This table collects the band gaps of 11 crystals of three elements. The values come from r2SCAN0 calculations carried out in VASP 6.6.1. The structures used here are those obtained by relaxation with r2SCAN. Unlike the other columns, the mean atomic mass requires no calculation, only the formula.

\begin{tabular}{lrr}
\hline
crystal & mean atomic mass (u) & band gap (eV) \\
\hline
VAlO4 (Cmcm) & 23.65 & 5.7 \\
TiSnO4 (Pnc2) & 38.43 & 5.7 \\
CsGaS2 (C2/c) & 66.69 & 5.3 \\
Mg3Al2N4 (C2/c) & 20.32 & 5.3 \\
Sc2Ti2O7 (Fd-3m) & 27.06 & 5.0 \\
Mn2CdO4 (I4\_1/a) & 40.90 & 3.5 \\
AlGa2P3 (I-4m2) & 43.23 & 3.1 \\
ScIn2N3 (P3m1) & 52.77 & 2.5 \\
LaNbSe4 (I4\_1/a) & 91.28 & 2.4 \\
GaIn4N5 (I-4) & 59.90 & 1.8 \\
InAgSe2 (I-42d) & 95.16 & 1.8 \\
\hline
\end{tabular}

For the 3 entries that contain indium, the mean band gap comes to 2.0 eV. For the rest it is 4.5 eV. Where the band gap is larger, the mean atomic mass is mostly lower. CsGaS2 and AlGa2P3 depart from this. CsGaS2 has the larger band gap (5.3 eV against 3.1 eV), yet its mean atomic mass is higher (66.69 u against 43.23 u).